Listed below are 9 point defects in crystals that contain germanium with their change in volume per atom and density of states near the Fermi level. The values were calculated in tblite at the GFN1-xTB level.

| crystal | crystal structure | defect | change in volume (%) | DOS within 0.4 eV of the Fermi level (states/eV per atom) |
|---|---|---|---|---|
| Si7Ge | R-3m | N-doped, +0.8% biaxial strain in the (0001) plane, cell of 32 atoms | -2.507 | 0.64 |
| SiGe5C2 | P-42m | P-doped, cell of 32 atoms | -0.819 | 0.10 |
| Ge15Sn | Cm | P-doped, cell of 32 atoms | -0.631 | 0.14 |
| Ge7Sn | Pmm2 | Ga-doped, cell of 32 atoms | -0.344 | 0.13 |
| Si4Ge3C | P-43m | Mg-doped, cell of 32 atoms | 0.291 | 0.30 |
| Ge | Pm-3m | Sn-doped, cell of 32 atoms | 0.308 | 0.49 |
| Si3Ge2C | P3m1 | B-doped, +2.25% biaxial strain in the (0001) plane, cell of 24 atoms | 1.153 | 0.16 |
| SiGe6C | P3m1 | Bi-doped, cell of 32 atoms | 2.204 | 0.18 |
| Si6GeC5 | Cm | 16.7% Ga | 2.351 | 0.07 |

The calculated density of states near the Fermi level was highest for N-doped Si7Ge (0.64 states/eV per atom) and lowest for Si6GeC5 with 16.7% Ga (0.07 states/eV per atom). Within this table, no clear connection was found between the density of states near the Fermi level of a crystal and its change in volume per atom.